optB88-vdW calculations performed in CP2K 2026.2 provide the density of states near the Fermi level and work function of the 9 single layers collected here. The crystal structures used here had previously been relaxed with PBE+D3(BJ).

| crystal | DOS within 0.2 eV of the Fermi level (states/eV per atom) | work function (eV) |
|---|---|---|
| NbSe2 | 0.91 | 5.73 |
| NbS2 | 0.88 | 6.30 |
| VWS4 | 0.51 | 6.08 |
| NbMoS4 | 0.50 | 6.23 |
| TaS2 | 0.49 | 5.31 |
| ReWSe4 | 0.37 | 4.46 |
| LiTa2S4 | 0.37 | 5.99 |
| ZrTe2 | 0.32 | 4.99 |
| ZrHfTaSe6 | 0.32 | 5.12 |

A higher density of states near the Fermi level is, for most entries, accompanied by a larger work function. Compared with NbMoS4, NbSe2 combines a higher density of states near the Fermi level (0.91 states/eV per atom versus 0.50 states/eV per atom) with a smaller work function (5.73 eV versus 6.23 eV), contrary to the tendency stated above. Averaged over the 3 crystals that contain niobium, the density of states near the Fermi level is 0.76 states/eV per atom. For the remaining crystals the mean is 0.40 states/eV per atom.